Computed bulk modulus, mean nearest-neighbour distance and shear modulus for crystals of three elements

The table lists the bulk modulus, mean nearest-neighbour distance and shear modulus of 16 crystals of three elements, all calculated with MACE-MPA-0 in MACE 0.3.16.

\begin{tabular}{lrrrr}
\hline
crystal & structure & bulk modulus (GPa) & mean nearest-neighbour distance (Å) & shear modulus (GPa) \\
\hline
BaSrAl8 & Cmmm & 54.9 & 2.838 & 28.0 \\
V3Zn8Ag & P4/mmm & 114.6 & 2.718 & 55.2 \\
PdPtSi2 & Pmc2\_1 & 166.2 & 2.441 & 62.7 \\
Ti2Al3Rh & Pmm2 & 138.1 & 2.708 & 55.0 \\
Fe2Pd3Pt3 & P4mm & 206.3 & 2.753 & 89.5 \\
BaTaO3 & cubic perovskite & 162.4 & 2.238 & 72.1 \\
VSi4C5 & Imm2 & 194.4 & 1.904 & 103.3 \\
Lu2PN & P4/mmm & 135.4 & 2.588 & 89.8 \\
CeNi4Pb & Cmmm & 106.0 & 2.551 & 39.6 \\
LiAg7O4 & R-3m & 58.7 & 2.032 & 4.6 \\
MgCr2O4 & spinel & 161.2 & 2.001 & 60.4 \\
Be3HgO4 & I-42m & 152.4 & 1.765 & 68.5 \\
GaFe3N & Pm-3m & 174.7 & 2.035 & 71.7 \\
CrBeN2 & P6\_3/mmc & 278.5 & 1.918 & 98.3 \\
Mg3FeF8 & Cmmm & 86.5 & 2.022 & 44.3 \\
HfGeO4 & Fmmm & 77.0 & 1.814 & 11.4 \\
\hline
\end{tabular}

Across the table, the bulk modulus and the mean nearest-neighbour distance appear unrelated. The mean nearest-neighbour distance ranges from 1.765 Å for Be3HgO4 to 2.838 Å for BaSrAl8.